Calculations with PBEsol in Elk provided the effective electron mass, effective hole mass and band gap of 9 crystals that contain sodium, which are presented in the following table. The column for mean atomic mass is derived from the chemical formulae rather than from the calculations.

```
crystal               mean atomic mass (u)  electron mass (mₑ)  hole mass (mₑ)  band gap (eV)
Na2Te (antifluorite)                 57.86                 0.2             0.6           2.01
KNa2P (Heusler)                      29.01                 0.1             0.3           0.98
Na3ClO (Pm-3m)                       24.08                 0.3             1.6           2.10
NaCl (rock salt)                     29.22                 0.4             1.3           5.00
KNa2As (Heusler)                     40.00                 0.1             0.2           0.53
Na2SnTeO6 (R-3)                      38.83                 0.5             3.3           1.28
NaBr (rock salt)                     51.45                 0.3             1.0           4.08
NaF (rock salt)                      20.99                 0.6             2.3           6.19
NaAgBr2 (P4/mmm)                     72.67                 0.2             0.6           0.80
```

Crystals with a larger band gap tend to have a larger effective electron mass as well, although the trend is not without exceptions. An exception is NaBr. Its band gap (4.08 eV) is larger than that of Na2SnTeO6 (1.28 eV), yet its effective electron mass, 0.3 mₑ, is smaller than the 0.5 mₑ of Na2SnTeO6. Among the crystals in the table, NaF has the largest band gap, at 6.19 eV, and KNa2As has the smallest band gap, at 0.53 eV. In the sequence NaF 6.19 eV, NaCl 5.00 eV, NaBr 4.08 eV, only one element changes, descending one group of the periodic table, and each step lowers the band gap.

Calculations with PBEsol generally underestimate band gaps compared with measurement.